Below are 16 crystals that contain vanadium. For each one, the table gives formation energy and volume per atom. The values come from PBE calculations in VASP.

| crystal | structure | formation energy (eV/atom) | volume per atom (Å³) |
|---|---|---|---|
| Mg3V5Fe | C2 | 0.460 | 15.9 |
| VMn6Ni3Mo2 | R-3m | 0.058 | 12.0 |
| SmV3Ni2 | P6/mmm | 0.008 | 15.9 |
| HfVCr4 | P-3m1 | 0.004 | 13.7 |
| Ho2V3Au | P6_3/mmc | -0.064 | 18.9 |
| SmV6Ga4In2 | Immm | -0.112 | 17.4 |
| Dy2V5Rh3 | Ibam | -0.194 | 17.8 |
| V9Ga4Fe3 | Pm | -0.223 | 12.9 |
| V6Ni16As7 | Fm-3m | -0.230 | 12.4 |
| V13Al9Fe8 | R3m | -0.250 | 13.0 |
| V6Ga16Pt7 | Fm-3m | -0.306 | 16.3 |
| Hf2V3Si | P6_3/mmc | -0.308 | 16.1 |
| Dy2VAu2 | P4/mbm | -0.423 | 23.1 |
| PrV4Al4Ir4 | I4/mmm | -0.482 | 16.1 |
| VCr4P3 | I4/mcm | -0.484 | 11.6 |
| TaVO5 | Pm | -2.487 | 12.9 |

In this table, volume per atom and formation energy show no clear relation. The volume per atom of V13Al9Fe8 is 13.0 Å³. For TaVO5, it is 12.9 Å³, nearly the same. But the formation energy values are -0.250 eV/atom and -2.487 eV/atom.